Calculated maximum atomic spin moment and maximum gap near the Fermi level are tabulated for 15 point defects in crystals that contain oxygen. Calculations were done with PBE in Quantum ESPRESSO. Relaxation of the structures was done earlier, with PBEsol, a different method.

```json
[
  {"crystal": "Y2TaNbO8", "crystal structure": "C2", "defect": "H interstitial, cell of 25 atoms", "max. spin moment of an atom (μB)": 0.32, "max. gap near the Fermi level (eV)": 3.24},
  {"crystal": "ZrHfO4", "crystal structure": "Pc", "defect": "Zr vacancy, cell of 23 atoms", "max. spin moment of an atom (μB)": 0.80, "max. gap near the Fermi level (eV)": 3.67},
  {"crystal": "MoPO5", "crystal structure": "P4/n", "defect": "P-on-Mo antisite, cell of 28 atoms", "max. spin moment of an atom (μB)": 0.38, "max. gap near the Fermi level (eV)": 1.96},
  {"crystal": "La2SiO5", "crystal structure": "P2_1/c", "defect": "Sb-doped, cell of 32 atoms", "max. spin moment of an atom (μB)": 0.24, "max. gap near the Fermi level (eV)": 2.27},
  {"crystal": "BaLi2MgAsPO8", "crystal structure": "P3", "defect": "16.7% Hg", "max. spin moment of an atom (μB)": 0.18, "max. gap near the Fermi level (eV)": 2.27},
  {"crystal": "Ba2SrTi3O9", "crystal structure": "Amm2", "defect": "Ti vacancy (site 1 of 3), cell of 29 atoms", "max. spin moment of an atom (μB)": 0.38, "max. gap near the Fermi level (eV)": 2.42},
  {"crystal": "NbGaO4", "crystal structure": "Pmc2_1", "defect": "Ga vacancy, cell of 23 atoms", "max. spin moment of an atom (μB)": 0.39, "max. gap near the Fermi level (eV)": 1.01},
  {"crystal": "LuYO3", "crystal structure": "P3m1", "defect": "Ba-doped, +1% biaxial strain in the (0001) plane, cell of 30 atoms", "max. spin moment of an atom (μB)": 0.12, "max. gap near the Fermi level (eV)": 4.38},
  {"crystal": "ZrTiPb2O6", "crystal structure": "I4mm", "defect": "8.33% N", "max. spin moment of an atom (μB)": 0.49, "max. gap near the Fermi level (eV)": 1.63},
  {"crystal": "HfO2", "crystal structure": "P4_2/nmc", "defect": "La-doped, cell of 24 atoms", "max. spin moment of an atom (μB)": 0.09, "max. gap near the Fermi level (eV)": 4.72},
  {"crystal": "LaAlO3", "crystal structure": "R-3c", "defect": "Cd-doped, cell of 40 atoms", "max. spin moment of an atom (μB)": 0.12, "max. gap near the Fermi level (eV)": 4.12},
  {"crystal": "GaInO3", "crystal structure": "R32", "defect": "16.7% N", "max. spin moment of an atom (μB)": 0.59, "max. gap near the Fermi level (eV)": 0.53},
  {"crystal": "Na2TaNbO6", "crystal structure": "R3", "defect": "Hf-doped, cell of 40 atoms", "max. spin moment of an atom (μB)": 0.10, "max. gap near the Fermi level (eV)": 4.25},
  {"crystal": "Si2GeO6", "crystal structure": "C2", "defect": "4.17% N", "max. spin moment of an atom (μB)": 0.54, "max. gap near the Fermi level (eV)": 2.99},
  {"crystal": "LiAlO2", "crystal structure": "P4_12_12", "defect": "Li vacancy, cell of 31 atoms", "max. spin moment of an atom (μB)": 0.14, "max. gap near the Fermi level (eV)": 4.74}
]
```

The maximum atomic spin moment ranges from 0.09 μB for La-doped HfO2 to 0.80 μB for the Zr vacancy in ZrHfO4. Where the maximum gap near the Fermi level is larger, the maximum atomic spin moment is usually smaller. Compare the Zr vacancy in ZrHfO4 (maximum gap near the Fermi level 3.67 eV, maximum atomic spin moment 0.80 μB) with the P-on-Mo antisite in MoPO5 (maximum gap near the Fermi level 1.96 eV, maximum atomic spin moment 0.38 μB). The Zr vacancy in ZrHfO4 has the larger maximum gap near the Fermi level, yet the larger maximum atomic spin moment. The tendency is also broken by the Li vacancy in LiAlO2 and Hf-doped Na2TaNbO6. The maximum gap near the Fermi level of the Li vacancy in LiAlO2 is larger than that of Hf-doped Na2TaNbO6 (4.74 eV compared with 4.25 eV), yet the Li vacancy in LiAlO2 shows a larger maximum atomic spin moment (0.14 μB compared with 0.10 μB).